For 16 films that contain zirconium, the density of states near the Fermi level, surface energy and mean nearest-neighbour distance were calculated with r2SCAN in the unnamed plane-wave code and collected in the table below.

```
crystal             crystal structure    film  DOS within 0.2 eV of the Fermi level (states/eV per atom)  surface energy (J/m²)  mean nearest-neighbour distance (Å)
ZrB2(10-11)                    P6/mmm   8.6 Å                                                        0.2                   2.93                                2.015
ZrNb3C4(11-20)                   R-3m   6.4 Å                                                        0.4                   3.23                                2.119
ZrTa2C3(10-10)                  P-3m1   5.5 Å                                                        0.4                   3.79                                2.030
ZrTiNbN3(010)                    Imm2   4.4 Å                                                        0.4                   1.44                                2.145
ZrHfNbN3(11-20)                  P3m1   4.8 Å                                                        0.5                   2.71                                2.145
ZrSi(100)                        Pnma  10.4 Å                                                        0.5                   2.45                                2.572
ZrTiVN3(11-20)                   P3m1   7.6 Å                                                        0.5                   2.52                                1.989
ZrTiN2(110)                    P4/mmm   4.4 Å                                                        0.5                   1.48                                2.115
ZrO(10-10)                      P-62m   7.6 Å                                                        0.5                   2.43                                2.184
Zr3O2(10-11)                     R-3c   9.2 Å                                                        0.5                   1.77                                2.189
ZrRu(110)                   CsCl type   9.1 Å                                                        0.7                   2.29                                2.741
Zr3Ti3SiGe2(10-10)              P-62m  18.2 Å                                                        0.7                   2.25                                2.665
ZrTaIr2Si2(100)                Pmn2_1   5.8 Å                                                        0.8                   2.79                                2.470
Zr2WSi2(100)                   P4/mbm   6.7 Å                                                        0.9                   2.66                                2.587
Zr2Al(101)                     I4/mcm  12.7 Å                                                        1.0                   1.77                                2.822
ZrHfSn(10-10)                   P-62m   6.7 Å                                                        1.3                   1.94                                2.927
```

A larger mean nearest-neighbour distance tended to go with a higher density of states near the Fermi level in this table. Not every pair followed it. ZrTiNbN3(010) had a larger mean nearest-neighbour distance than ZrTiVN3(11-20) (2.145 Å against 1.989 Å), but a density of states near the Fermi level of 0.4 states/eV per atom, which was lower than the 0.5 states/eV per atom of ZrTiVN3(11-20). Of all entries, ZrHfSn(10-10) had the largest mean nearest-neighbour distance, at 2.927 Å, and ZrTiVN3(11-20) the smallest, at 1.989 Å.